In the following table, 13 films that contain iron are compared by their work function and maximum atomic spin moment, as calculated with PBEsol in GPAW.

```
crystal          crystal structure                     film  work function (eV)  max. spin moment of an atom (μB)
Ta2FeO6(100)              P4_2/mnm                    4.8 Å               4.904                             3.384
Al3Fe2Ni5(110)                   –  10 Å, Fe at the surface               4.825                             2.936
FeNi3(100)                    Pmmn                    6.0 Å               5.168                             2.841
Al2Fe3Co5(110)                   –  10 Å, Al at the surface               4.789                             2.724
Fe5Co2(110)                   C2/m                    7.7 Å               4.599                             2.715
AlFeCo2(110)               Heusler                    8.0 Å               4.888                             2.697
FeCoB(110)                    Fmmm                    7.1 Å               4.563                             2.648
GaFeCo2(110)                     –   8 Å, Ga at the surface               4.782                             2.641
MnFeB2(100)                 Pmn2_1                    4.4 Å               4.890                             2.456
Fe4Sn3Pb(10-11)                  –   8 Å, Pb at the surface               4.223                             2.303
CsFe2SiAs(100)                I4mm                    3.7 Å               4.050                             2.168
FeGe2(101)                  I4/mcm                    5.6 Å               4.496                             1.505
Ga3Fe(001)                P4_2/mnm                    9.7 Å               4.526                             1.200
```

Crystals with a larger maximum atomic spin moment generally have a larger work function as well. Compared with MnFeB2(100), Fe5Co2(110) has a larger maximum atomic spin moment (2.715 μB versus 2.456 μB) but a smaller work function (4.599 eV versus 4.890 eV), contrary to the general pattern. Among these crystals, Ta2FeO6(100) shows the largest maximum atomic spin moment (3.384 μB), while Ga3Fe(001) shows the smallest (1.200 μB).